## Volume per atom, bulk modulus and shear modulus: results for crystals of space group Imm2

For 12 crystals of space group Imm2, we calculated volume per atom, bulk modulus and shear modulus with PET-OMat-S in UPET. The results are in the table. Unlike the other columns, the mean atomic mass follows directly from the formula.

| crystal | volume per atom (Å³) | bulk modulus (GPa) | mean atomic mass (u) | shear modulus (GPa) |
|---|---|---|---|---|
| Al5Cu3Ir | 14.83 | 110.0 | 57.53 | 45.72 |
| Al2GaP3 | 20.88 | 79.4 | 36.10 | 48.24 |
| Al3Sb2As | 27.83 | 53.6 | 66.56 | 31.27 |
| Al4W4BiSb3 | 17.78 | 145.3 | 118.13 | 107.89 |
| Nb3AsP2 | 16.73 | 173.8 | 69.26 | 97.32 |
| MgZnHg3Te5 | 34.85 | 34.5 | 132.95 | 14.44 |
| Co3Re | 11.68 | 238.6 | 90.75 | 111.40 |
| AlGa2Sb2P | 26.72 | 53.2 | 73.49 | 32.68 |
| AlNiCu | 12.07 | 148.3 | 49.74 | 43.66 |
| TaNb2CN2 | 11.19 | 291.1 | 67.80 | 147.26 |
| Cd2HgSeS2 | 27.63 | 48.8 | 94.75 | 16.20 |
| NaCdAu2Ge2 | 21.20 | 45.9 | 112.43 | 14.29 |

In bulk modulus, MgZnHg3Te5 sits at the bottom with 34.5 GPa. TaNb2CN2 sits at the top with 291.1 GPa. The shear modulus and the bulk modulus mostly go together: a higher shear modulus usually means a higher bulk modulus. Al2GaP3 is an exception. Its shear modulus is higher than that of AlNiCu (48.24 GPa against 43.66 GPa), but its bulk modulus is lower (79.4 GPa against 148.3 GPa).

Some of these crystals exist only on paper. The calculations do not show whether they can all be made.